Calculated ionisation energy and electron affinity for films with (111) faces

The table below lists the ionisation energy and electron affinity of 8 films with (111) faces, as calculated with HSE06@PBE in GPAW 26.7.0. Structural relaxation was carried out beforehand, with LDA.

| crystal | crystal structure | film | ionisation energy (eV) | electron affinity (eV) |
|---|---|---|---|---|
| K2S(111) | antifluorite | 16.6 Å | 3.993 | 0.9 |
| K2Se(111) | antifluorite | 17.2 Å | 4.019 | 1.1 |
| Ag2O(111) | Pn-3m | 10.7 Å | 5.881 | 4.5 |
| Ag6SeO2(111) | – | 8 Å, Se at the surface | 6.092 | 4.1 |
| Ag6SO2(111) | – | 8 Å, S at the surface | 6.327 | 4.2 |
| Cs2TeCl6(111) | Fm-3m | 17.4 Å | 6.433 | 3.2 |
| Cs2GeCl6(111) | Fm-3m | 17.1 Å | 7.497 | 4.0 |
| CaF2(111) | fluorite | 9.2 Å | 9.847 | 1.0 |

Of the crystals listed, CaF2(111) has the highest ionisation energy, 9.847 eV, and K2S(111) the lowest, 3.993 eV. Knowing the ionisation energy of a crystal in this table does not allow a reliable estimate of its electron affinity.